# Crystals that contain tungsten compared by Poisson's ratio, Young's modulus and Debye temperature

This table gives calculated values of the Poisson's ratio, Young's modulus and Debye temperature for 11 crystals that contain tungsten, obtained with PBE in CP2K 2026.2.

| crystal | structure | Poisson's ratio | Young's modulus (GPa) | elastic Debye temperature (K) |
|---|---|---|---|---|
| TiW2 | I4/mmm | 0.361 | 178.48 | 284.35 |
| WP2 | P-6m2 | 0.266 | 208.00 | 411.30 |
| WSiGe | I4mm | 0.181 | 355.18 | 501.22 |
| W2MoO9 | Cmmm | 0.234 | 272.96 | 595.40 |
| WSiAs | P4/nmm | 0.291 | 211.13 | 377.07 |
| WS2 | Fd-3m | 0.235 | 124.14 | 322.49 |
| WO3 | ReO3 type | 0.267 | 331.54 | 595.18 |
| WSiGe | P4/mmm | 0.179 | 368.66 | 510.71 |
| WSiGe | Cmmm | 0.174 | 374.22 | 515.30 |
| TaW2 | I4/mmm | 0.302 | 315.43 | 335.53 |
| TaW | Cmmm | 0.359 | 208.94 | 270.50 |

WSiGe (Cmmm) has the highest Young's modulus in the table (374.22 GPa). The lowest Young's modulus is found for WS2 (124.14 GPa). Sorted by Debye temperature, the crystals fall roughly into the same order by Young's modulus. A higher Debye temperature usually comes with a higher Young's modulus. The tendency does not hold for W2MoO9 and WSiGe (I4mm). The Debye temperature of W2MoO9, 595.40 K, is higher than that of WSiGe (I4mm), 501.22 K, but its Young's modulus, 272.96 GPa, is lower than the 355.18 GPa of WSiGe (I4mm). Of the crystals in the table, 3 contain germanium. Their mean Young's modulus is 366.02 GPa, against 231.33 GPa for the remaining crystals.